Calculated with PBE in GPAW: bulk modulus, Young's modulus and band gap of 9 crystals that contain oxygen.

```
crystal                    bulk modulus (GPa)  Young's modulus (GPa)  band gap (eV)
Y2AsPO8 (I-4m2)                        126.66                 145.21            4.1
AlCuO2 (R-3m)                          168.85                 202.80            1.7
Ba2TiSnO6 (Fm-3m)                      149.66                 237.00            2.7
WO2 (rutile)                           290.76                 391.17            0.0
Mg3ZnO4 (P-43m)                        119.72                 121.02            2.7
ZnAl4CdO8 (F-43m)                      181.01                 207.37            3.1
ZrSi2SnO8 (Immm)                       225.81                 302.48            2.3
SrNbO3 (cubic perovskite)              174.02                 219.01            0.0
YAsO4 (I4_1/amd)                       123.25                 141.94            3.7
```

The bulk modulus ranges from 119.72 GPa for Mg3ZnO4 to 290.76 GPa for WO2. Mostly, the bulk modulus is higher in crystals whose Young's modulus is higher. Ba2TiSnO6 and ZnAl4CdO8 go against this. Ba2TiSnO6 has the higher Young's modulus (237.00 GPa against 207.37 GPa), yet its bulk modulus is lower: 149.66 GPa against 181.01 GPa.